## Exercise: density, mean nearest-neighbour distance and density of states near the Fermi level for a set of crystals that contain hafnium

Consider the following 12 crystals that contain hafnium. Their density, mean nearest-neighbour distance and density of states near the Fermi level were calculated using CP2K 2026.2 at the rev-vdW-DF2 level, and the results are given in the table. The mean atomic mass is not a result of the calculations. It follows directly from the chemical formula.

| crystal | structure | mean atomic mass (u) | density (g/cm³) | mean nearest-neighbour distance (Å) | DOS within 0.2 eV of the Fermi level (states/eV per atom) |
|---|---|---|---|---|---|
| ZrHfC2 | P4/mmm | 73.4 | 9.6 | 2.3355 | 0.14 |
| Hf2AlC | P6_3/mmc | 99.0 | 10.0 | 2.4394 | 0.29 |
| ZrHfN2 | P4/mmm | 74.4 | 10.4 | 2.2777 | 0.31 |
| Hf2V2WC5 | R-3m | 70.3 | 11.1 | 2.1691 | 0.33 |
| HfTiN2 | Pmmn | 63.6 | 10.0 | 2.1618 | 0.36 |
| HfPdBi | I4mm | 164.6 | 12.2 | 2.9145 | 0.47 |
| HfTiNb2Si4 | Pmmm | 65.6 | 6.8 | 2.6178 | 0.52 |
| Hf2NbVSi4 | Pmmm | 76.6 | 8.0 | 2.5962 | 0.55 |
| HfTiSi | P-62m | 84.8 | 8.2 | 2.6485 | 0.56 |
| HfRuP | P-62m | 103.5 | 11.5 | 2.5347 | 0.60 |
| HfRh3 | Cu3Au type | 121.8 | 13.3 | 2.7788 | 0.90 |
| Hf2Ta3 | C2/m | 180.0 | 15.3 | 2.8550 | 1.37 |

Looking down the density of states near the Fermi level column, the values run from 0.14 states/eV per atom for ZrHfC2 up to 1.37 states/eV per atom for Hf2Ta3. Crystals with a larger mean nearest-neighbour distance tend, on the whole, to have a higher density of states near the Fermi level as well. Compare HfPdBi with HfRuP. The mean nearest-neighbour distance of HfPdBi is larger (2.9145 Å against 2.5347 Å), while its density of states near the Fermi level is lower (0.47 states/eV per atom against 0.60 states/eV per atom). If we group together the 3 crystals that contain carbon, their densities of states near the Fermi level average 0.25 states/eV per atom. The other crystals average 0.63 states/eV per atom.